Computed Fermi velocity and volume per atom of crystals that contain iridium

For 11 crystals that contain iridium, the table gives the Fermi velocity and volume per atom. These values come from calculations with MS2, carried out in VASP 6.6.1.

```
crystal,structure,mean Fermi velocity (×10⁵ m/s),volume per atom (Å³)
LiIn2Ir,Heusler,9.1,16.66
Al2Ir,antifluorite,8.5,16.65
IrSn2,fluorite,7.9,21.11
TaIr3,Cu3Au type,6.5,14.57
CrIr3,Cu3Au type,5.8,13.47
VIr3,Cu3Au type,5.2,13.62
Ir3W,Cu3Au type,4.8,14.21
Ir3Mo,Cu3Au type,4.7,14.22
Co2AgIr,P4/mmm,4.3,13.41
TaCo2Ir,P4/mmm,3.8,12.67
IrSi,CsCl type,3.2,13.14
```

No crystal in the table exceeds IrSn2 in volume per atom, which reaches 21.11 Å³ there, and none falls below TaCo2Ir, at 12.67 Å³. As a rule, though not a strict one, the crystals with a larger volume per atom are also those with a higher Fermi velocity. The tendency does not always hold. For Ir3Mo the volume per atom is 14.22 Å³, for CrIr3 it is 13.47 Å³. The Fermi velocity of Ir3Mo is 4.7 ×10⁵ m/s, which is lower than the 5.8 ×10⁵ m/s of CrIr3.